## On the ionisation energy, band gap, surface energy and electron affinity of films with (010) faces

The table lists the ionisation energy, band gap, surface energy and electron affinity of 11 films with (010) faces, calculated with PBEsol in Quantum ESPRESSO.

```
crystal         crystal structure    film  ionisation energy (eV)  band gap (eV)  surface energy (J/m²)  electron affinity (eV)
Ga3SbAs2(010)                  Cc  10.7 Å                     4.7          0.745                   0.53                   4.000
Sc3Al2N5(010)                Immm   8.8 Å                     3.9          0.747                   1.19                   3.162
ZrS2(010)                  P2_1/c   9.5 Å                     4.1          0.753                   1.07                   3.390
GaIn2P3(010)                 Imm2  12.1 Å                     5.1          1.115                   0.73                   3.965
Sc2GaN3(010)                 Immm   4.5 Å                     4.0          1.282                   1.00                   2.728
TiSnO4(010)                  Cmmm  13.3 Å                     7.3          1.859                   0.78                   5.473
ZnBeTeS(010)                   Cm   7.7 Å                     5.7          2.264                   0.34                   3.461
ZrTiPb2O6(010)               Amm2  16.0 Å                     5.5          2.391                   0.80                   3.101
Mg2ZnO3(010)                 Immm   6.3 Å                     5.0          2.451                   0.92                   2.598
HfSnO4(010)                  Cmmm   6.8 Å                     7.6          2.700                   1.05                   4.906
ZrTiO4(010)                    Pc   5.0 Å                     7.7          3.289                   0.83                   4.410
```

With 3.289 eV, ZrTiO4(010) has the largest band gap of all, while the band gap of Ga3SbAs2(010), 0.745 eV, is the smallest in the table. A larger band gap is, for the most part, accompanied by a higher ionisation energy. Compare Mg2ZnO3(010) and TiSnO4(010): the first has the larger band gap, 2.451 eV against 1.859 eV, but its ionisation energy is lower, 5.0 eV against 7.3 eV.